## Distance to the site's neighbours, change in volume per atom and density of states near the Fermi level for a set of point defects in crystals that contain nitrogen

For 12 point defects in crystals that contain nitrogen we computed the distance to the site's neighbours, change in volume per atom and density of states near the Fermi level at the PBE level in VASP 6.6.1. The results are given in the following table.

| crystal | crystal structure | defect | mean distance to neighbours (Å) | change in volume (%) | DOS within 0.4 eV of the Fermi level (states/eV per atom) |
|---|---|---|---|---|---|
| Zr2HfCN2 | P3m1 | 25% P | 2.626 | 7.94 | 0.29 |
| Hf2CN | P4/mmm | 25% S | 2.462 | 5.62 | 0.25 |
| HfMoCN | P3m1 | P-doped, cell of 36 atoms | 2.402 | 2.88 | 0.38 |
| Ta3CN2 | Amm2 | 8.33% Bi | 2.398 | 2.59 | 0.29 |
| Zr2Hf2CN3 | R-3m | 16.7% O | 2.370 | 0.26 | 0.30 |
| TiMoN2 | P3m1 | 6.25% P | 2.331 | 3.27 | 0.52 |
| WMoN2 | P3m1 | 6.25% S, −1.6% biaxial strain in the (0001) plane | 2.306 | 1.76 | 0.41 |
| ZrHfCN | R3m | 14.3% W | 2.286 | −1.42 | 0.24 |
| Hf2Ti3CN4 | R3m | 8.33% B | 2.279 | 1.25 | 0.32 |
| LaNiBN | P4/nmm | Zn-doped, cell of 32 atoms | 2.243 | 1.23 | 0.45 |
| RuWN | P4/nmm | 12.5% C | 2.061 | 0.73 | 0.65 |
| AlGaAsN | R3m | Si-doped, cell of 28 atoms | 1.794 | −0.15 | 0.14 |

The largest distance to the site's neighbours in the table belongs to Zr2HfCN2 with 25% P (2.626 Å), and the smallest to Si-doped AlGaAsN (1.794 Å). Crystals with a larger change in volume per atom tend to have a larger distance to the site's neighbours as well, though not in every case. For Hf2Ti3CN4 with 8.33% B against Zr2Hf2CN3 with 16.7% O it works the other way: the larger change in volume per atom belongs to Hf2Ti3CN4 with 8.33% B (1.25 % against 0.26 %), but the distance to the site's neighbours of Hf2Ti3CN4 with 8.33% B is smaller (2.279 Å against 2.370 Å). The same happens with RuWN with 12.5% C and ZrHfCN with 14.3% W. The change in volume per atom of RuWN with 12.5% C, at 0.73 %, is larger than the −1.42 % of ZrHfCN with 14.3% W, but the distance to the site's neighbours of RuWN with 12.5% C is smaller, at 2.061 Å against 2.286 Å. The 7 crystals that contain carbon have a mean distance to the site's neighbours of 2.403 Å, compared with 2.147 Å for the others.